### Data on change in volume per atom, distance to the site's neighbours and maximum gap near the Fermi level for niobium-doped crystals that contain oxygen

Using VASP with PBEsol, we calculated the change in volume per atom, distance to the site's neighbours and maximum gap near the Fermi level of 8 niobium-doped crystals that contain oxygen, and the results are collected in the table.

```json
[
  {"crystal": "YTaO4", "crystal structure": "P2/c", "defect": "Nb-doped, cell of 24 atoms", "change in volume (%)": -0.2, "mean distance to neighbours (Å)": 2.02, "max. gap near the Fermi level (eV)": 3.7},
  {"crystal": "BaZrB2O6", "crystal structure": "R-3", "defect": "Nb-doped, cell of 40 atoms", "change in volume (%)": -0.8, "mean distance to neighbours (Å)": 2.03, "max. gap near the Fermi level (eV)": 3.4},
  {"crystal": "Zr3HfO8", "crystal structure": "I-42m", "defect": "Nb-doped, cell of 48 atoms", "change in volume (%)": -0.4, "mean distance to neighbours (Å)": 2.00, "max. gap near the Fermi level (eV)": 3.4},
  {"crystal": "CaZrTa2O8", "crystal structure": "C2", "defect": "Nb-doped, cell of 24 atoms", "change in volume (%)": -0.1, "mean distance to neighbours (Å)": 1.90, "max. gap near the Fermi level (eV)": 3.3},
  {"crystal": "Na2WSnO6", "crystal structure": "R-3", "defect": "Nb-doped, cell of 40 atoms", "change in volume (%)": 1.3, "mean distance to neighbours (Å)": 1.96, "max. gap near the Fermi level (eV)": 2.8},
  {"crystal": "MgTa2O6", "crystal structure": "P4_2/mnm", "defect": "Nb-doped, cell of 36 atoms", "change in volume (%)": -0.1, "mean distance to neighbours (Å)": 1.98, "max. gap near the Fermi level (eV)": 2.7},
  {"crystal": "CaCdMo2O8", "crystal structure": "I-4", "defect": "Nb-doped, cell of 24 atoms", "change in volume (%)": 0.0, "mean distance to neighbours (Å)": 1.87, "max. gap near the Fermi level (eV)": 2.5},
  {"crystal": "ZrCdO3", "crystal structure": "R3c", "defect": "Nb-doped, cell of 30 atoms", "change in volume (%)": -0.8, "mean distance to neighbours (Å)": 2.01, "max. gap near the Fermi level (eV)": 2.4}
]
```

Sorting by change in volume per atom shows a tendency: the larger the change in volume per atom, the smaller the distance to the site's neighbours, with some departures. Consider Nb-doped YTaO4 and Nb-doped Zr3HfO8. Although the change in volume per atom of Nb-doped YTaO4 is larger (-0.2 % against -0.4 %), its distance to the site's neighbours is larger: 2.02 Å against 2.00 Å. Among all entries, Nb-doped BaZrB2O6 shows the largest distance to the site's neighbours (2.03 Å) and Nb-doped CaCdMo2O8 the smallest (1.87 Å).